The table lists the ionisation energy, minimum direct gap and electron affinity of 8 films with (110) faces, calculated with vdW-DF-C09 in SIESTA. The structures used here come from an earlier relaxation with PBEsol.

```
crystal        crystal structure                    film  ionisation energy (eV)  minimum direct gap (eV)  electron affinity (eV)
Ga2PN(110)                     –   8 Å, N at the surface                    5.04                    0.204                    4.89
GaP(110)             zinc blende                  13.5 Å                    5.18                    1.688                    4.32
Ga2AsP(110)                    –  8 Å, As at the surface                    5.00                    1.632                    4.03
ScAuSn(110)         half-Heusler                   4.5 Å                    3.99                    0.440                    3.59
Sc3In2N5(110)             I4/mmm                   6.8 Å                    4.05                    0.848                    3.27
RbInS2(110)                I-42d                  10.4 Å                    4.97                    2.147                    2.84
ZrHfO4(110)               I4_1/a                   7.1 Å                    5.86                    3.554                    2.37
Rb3I2Br(110)              P4/mmm                   9.1 Å                    4.71                    3.467                    1.24
```

A larger minimum direct gap mostly goes with a smaller electron affinity. The trend does not hold for GaP(110) compared with ScAuSn(110). With a minimum direct gap of 1.688 eV against 0.440 eV, GaP(110) still has the larger electron affinity, 4.32 eV against 3.59 eV. The largest minimum direct gap belongs to ZrHfO4(110) and the smallest minimum direct gap to Ga2PN(110).